# Effective electron mass, minimum direct gap and mean nearest-neighbour distance of crystals that contain silicon

What follows is a table of 13 crystals that contain silicon. The effective electron mass, minimum direct gap and mean nearest-neighbour distance given for each were calculated in VASP with r2SCAN.

```
crystal       structure  electron mass (mₑ)  minimum direct gap (eV)  mean nearest-neighbour distance (Å)
LuScSi2O7            C2                 2.1                    5.355                                1.723
Y2SiGeO7             Cm                 0.5                    5.108                                1.780
LuScSi2O7          C2/c                 2.9                    5.041                                1.721
Na2SiO3          Cmc2_1                 0.5                    4.960                                1.841
Si5GeN8             I-4                 0.7                    4.444                                1.745
Na2SrSiS4         I-42m                 0.5                    3.564                                2.391
Zn2SiO4           I-42d                 0.4                    3.472                                1.732
Hf2SiGeO8          Cmm2                 0.8                    3.451                                1.870
BaSiF6             P2/m                 0.6                    3.021                                1.985
Si3Sn3N8             Pm                 0.3                    1.961                                1.813
Si5SnC6              C2                 0.3                    1.845                                1.904
VCoSi      half-Heusler                 0.4                    1.352                                2.331
Cd4SiSnO8         F-43m                 0.2                    1.147                                1.944
```

The largest effective electron mass in the table belongs to LuScSi2O7 (C2/c) (2.9 mₑ), the smallest to Cd4SiSnO8 (0.2 mₑ). As a broad tendency, the crystals with the larger effective electron mass are also those with the larger minimum direct gap, but the tendency admits exceptions.

Exceptions exist, and Hf2SiGeO8 and Y2SiGeO7 provide one. Although Hf2SiGeO8 has the larger effective electron mass of the two, 0.8 mₑ against 0.5 mₑ, its minimum direct gap of 3.451 eV is smaller than that of Y2SiGeO7, 5.108 eV. BaSiF6 and Na2SiO3 also do not follow the tendency. With 0.6 mₑ, the effective electron mass of BaSiF6 is larger than the 0.5 mₑ of Na2SiO3, while the minimum direct gap of BaSiF6, 3.021 eV, is smaller than that of Na2SiO3, 4.960 eV.